Volume per atom and band gap for a set of crystals that contain zirconium

The table lists volume per atom and band gap for 9 crystals that contain zirconium. All values were calculated with LDA in Quantum ESPRESSO.

| crystal | structure | volume per atom (Å³) | band gap (eV) |
|---|---|---|---|
| Zr3HfO8 | P4/mmm | 10.5 | 3.38 |
| ZrTiO4 | Cmmm | 11.3 | 2.16 |
| SrZrAl2O6 | P4/mmm | 9.7 | 1.76 |
| ZrGeO4 | P-4m2 | 10.3 | 1.15 |
| Zr3HfNi4Sn4 | P-43m | 18.1 | 0.50 |
| Zr3TiSe8 | Pmm2 | 22.0 | 0.18 |
| ZrSe | NiAs type | 18.9 | 0.00 |
| Zr3Al3NiCu2 | P-62m | 15.5 | 0.00 |
| ZrTiPb2 | Pmma | 21.4 | 0.00 |

Crystals with a larger band gap mostly have a smaller volume per atom. Zr3HfO8 and SrZrAl2O6 go against the tendency. The band gap is larger for Zr3HfO8, at 3.38 eV against 1.76 eV. Its volume per atom is still larger, at 10.5 Å³ against 9.7 Å³.